Crystals of space group R3: mean nearest-neighbour distance and density

Each row gives the calculated mean nearest-neighbour distance and density of one of 14 crystals of space group R3 (PET-OMAD-S+D3(BJ), UPET 0.3.1).

```
crystal    mean nearest-neighbour distance (Å)  density (g/cm³)
YScCl6                                  2.4864             2.77
Li7SbO6                                 1.8842             3.55
Al2GaN3                                 1.8898             4.33
NaLiNb2O6                               1.9497             4.67
Al3GaO6                                 1.8640             4.70
Sc3InO6                                 2.0508             4.94
LaSc2GaO6                               2.0395             5.53
NaLiTaVO6                               1.8780             5.74
Al2GaInO6                               1.9005             5.81
Li2BiPO6                                1.8210             5.89
Li2BiAsO6                               1.9240             6.15
Li2BiSbO6                               2.0208             6.40
Ga3InO6                                 1.9464             6.80
Co4Si3Ge                                2.2955             7.73
```

In this table, mean nearest-neighbour distance and density show no clear relation. The mean nearest-neighbour distance hardly separates Li7SbO6 (1.8842 Å) from NaLiTaVO6 (1.8780 Å), but the density does: 3.55 g/cm³ against 5.74 g/cm³. The mean nearest-neighbour distance ranges from 1.8210 Å for Li2BiPO6 to 2.4864 Å for YScCl6.